Calculated with PBE in the unnamed code, the density of states near the Fermi level, outward shift of the neighbours and defect formation energy of 7 point defects in crystals that contain silver are collected in the table below.

| crystal | crystal structure | defect | DOS within 0.4 eV of the Fermi level (states/eV per atom) | mean outward shift of neighbours (Å) | defect formation energy (eV) |
|---|---|---|---|---|---|
| AgAu7 | Fm-3m | Au vacancy (next to 2 Ag and 10 Au), cell of 31 atoms | 0.3 | -0.051 | 0.470 |
| AlCu3Ag3Sn | Pm | Al-on-Cu antisite (site 3 of 3), cell of 32 atoms | 0.3 | 0.025 | -0.114 |
| BaAg2As2 | I4/mmm | Ba vacancy, cell of 24 atoms | 0.3 | -0.053 | 3.072 |
| CuAg2Mo2 | I4mm | Cu vacancy, cell of 24 atoms | 0.7 | -0.022 | 1.224 |
| Co3Ag3Sn2 | R-3m | Sn vacancy, cell of 31 atoms | 0.9 | -0.029 | 1.913 |
| Mg2ZnAg | Heusler | Mg-on-Zn antisite, cell of 32 atoms | 0.3 | 0.092 | 0.231 |
| Ta2Ag | Cmmm | Ta vacancy (14-fold site), cell of 35 atoms | 0.9 | -0.059 | 2.300 |

The outward shift of the neighbours and the defect formation energy tend to move in opposite directions: crystals with a larger outward shift of the neighbours mostly show a lower defect formation energy. Compare the Ba vacancy in BaAg2As2 and the Ta vacancy in Ta2Ag. Although the outward shift of the neighbours of the Ba vacancy in BaAg2As2 is larger (-0.053 Å against -0.059 Å), its defect formation energy (3.072 eV) is higher than the 2.300 eV of the Ta vacancy in Ta2Ag. The defect formation energy ranges from -0.114 eV for the Al-on-Cu antisite in AlCu3Ag3Sn to 3.072 eV for the Ba vacancy in BaAg2As2.